### Band gap, effective hole mass and density of crystals that contain gallium

Below are 7 crystals that contain gallium with their band gap, effective hole mass and density. All values were calculated in CP2K 2026.2 at the LDA level.

| crystal | band gap (eV) | hole mass (mₑ) | density (g/cm³) |
|---|---|---|---|
| Cs2Ga2Br3Cl3 (Fmm2) | 0.60 | 0.48 | 4.37 |
| Sc2Al2GaP5 (Imm2) | 1.04 | 0.51 | 2.83 |
| AlGa2InP4 (Amm2) | 1.00 | 0.22 | 4.00 |
| AlGa2BAs4 (Cm) | 0.55 | 0.15 | 5.01 |
| AlGa3P4 (R3m) | 1.43 | 0.23 | 3.78 |
| AlGa2InAs4 (Pm) | 0.48 | 0.08 | 5.14 |
| YGaN2 (Pmc2_1) | 1.26 | 0.97 | 5.57 |

The effective hole mass broadly follows the band gap: a larger band gap usually comes with a larger effective hole mass. AlGa3P4 goes against this: its band gap is larger than that of Sc2Al2GaP5 (1.43 eV against 1.04 eV), yet its effective hole mass of 0.23 mₑ is smaller than the 0.51 mₑ of Sc2Al2GaP5. The largest effective hole mass in the table is that of YGaN2 (0.97 mₑ), the smallest that of AlGa2InAs4 (0.08 mₑ).